# Crystals that contain silver: formation energy and density of states near the Fermi level

Calculated formation energy and density of states near the Fermi level for 9 crystals that contain silver follow. Method: PBE+D3(BJ), program: GPAW 26.7.0.

```
crystal     structure  formation energy (eV/atom)  DOS within 0.2 eV of the Fermi level (states/eV per atom)
MnAg2SiO4       P-3m1                       −1.36                                                       0.20
AgF2           P2_1/c                       −1.09                                                       0.52
AlAgSeO          Pmm2                       −0.72                                                       0.13
AgSbCl4           P-1                       −0.60                                                       0.61
AgSbI2Cl2        P3m1                       −0.46                                                       0.51
GaAgSeS         P-6m2                       −0.11                                                       0.42
ZnAg2SiSe4      P-3m1                       −0.08                                                       0.42
Ag2PH2Cl         Amm2                        0.08                                                       0.07
AlAgNCl           R3m                        0.20                                                       0.44
```

Density of states near the Fermi level and formation energy show no clear relation in this table. Of all entries, AgSbCl4 shows the highest density of states near the Fermi level (0.61 states/eV per atom) and Ag2PH2Cl the lowest (0.07 states/eV per atom).